Table of crystals that contain rhodium with their volume per atom and density

The following table collects calculated volume per atom and density for 11 crystals that contain rhodium. We obtain them with MACE-MPA-0 in MACE. The formula alone fixes the mean atomic mass, so this column does not depend on the calculations.

| crystal | mean atomic mass (u) | volume per atom (Å³) | density (g/cm³) |
|---|---|---|---|
| Pt3Rh (P4/mmm) | 172 | 15.3 | 18.669 |
| PtRh (P4/nmm) | 149 | 14.9 | 16.618 |
| Rh3W (P6_3/mmc) | 123 | 14.4 | 14.196 |
| PtRh2Mo (Pmm2) | 124 | 14.8 | 13.960 |
| ErRh3C (Pm-3m) | 98 | 14.2 | 11.383 |
| CrRh3 (Cu3Au type) | 90 | 13.8 | 10.826 |
| CoRh (P-6m2) | 81 | 12.9 | 10.432 |
| CoRh (R-3m) | 81 | 13.0 | 10.368 |
| Al8NiRhIr2 (C222) | 63 | 15.9 | 6.624 |
| Al5Rh (R-3c) | 40 | 14.9 | 4.408 |
| Al5Rh (Amm2) | 40 | 15.0 | 4.374 |

The volume per atom ranges from 12.9 Å³ for CoRh (P-6m2) to 15.9 Å³ for Al8NiRhIr2. We find no clear pattern between the volume per atom and the density in these crystals. The mean atomic mass divided by the volume per atom determines the density. Expressed in u and Å³, this ratio becomes g/cm³ after multiplication by 1.6605.